## Formation energy, density and mean nearest-neighbour distance for a set of crystals that contain titanium

The following 11 crystals that contain titanium are listed with their formation energy, density and mean nearest-neighbour distance, as calculated with HSE06 in the program VASP. Mean atomic masses are given for reference. They follow from the chemical formulas and are not results of the calculations.

| crystal | structure | formation energy (eV/atom) | density (g/cm³) | mean nearest-neighbour distance (Å) | mean atomic mass (u) |
|---|---|---|---|---|---|
| SrTiO3 | I4/mcm | −3.32 | 5.15 | 2.10 | 36.70 |
| TiSiO4 | I-4m2 | −2.95 | 3.89 | 1.79 | 23.32 |
| Li8TiSnO8 | Amm2 | −2.23 | 3.17 | 1.91 | 19.45 |
| BaTiSe3 | cubic perovskite | −1.59 | 5.51 | 2.72 | 84.42 |
| Sr2HfTiO6 | I4/m | −3.43 | 6.51 | 2.10 | 49.76 |
| TiSnO4 | I-4m2 | −2.42 | 5.09 | 1.98 | 38.43 |
| BaTiO3 | P4mm | −3.28 | 6.02 | 2.07 | 46.64 |
| SrTiO3 | R-3c | −3.32 | 5.15 | 2.10 | 36.70 |
| TiAl3 | I4/mmm | −0.45 | 3.42 | 2.70 | 32.20 |
| Ba2TiSnO6 | Fm-3m | −2.80 | 6.72 | 2.16 | 53.72 |
| TiGeO4 | I-4m2 | −2.45 | 4.67 | 1.89 | 30.75 |

On the whole, the density and the mean atomic mass rise together: where the density is higher, the mean atomic mass is mostly higher too. The trend does not hold everywhere. Compared with BaTiSe3, Sr2HfTiO6 has a higher density (6.51 g/cm³ against 5.51 g/cm³), but its mean atomic mass is lower (49.76 u against 84.42 u). Despite heavier atoms, BaTiSe3 has the lower density, since they take up more space (25.43 Å³ per atom against 12.69 Å³ for Sr2HfTiO6). With density defined as mean atomic mass over volume per atom, the volume difference settles the comparison.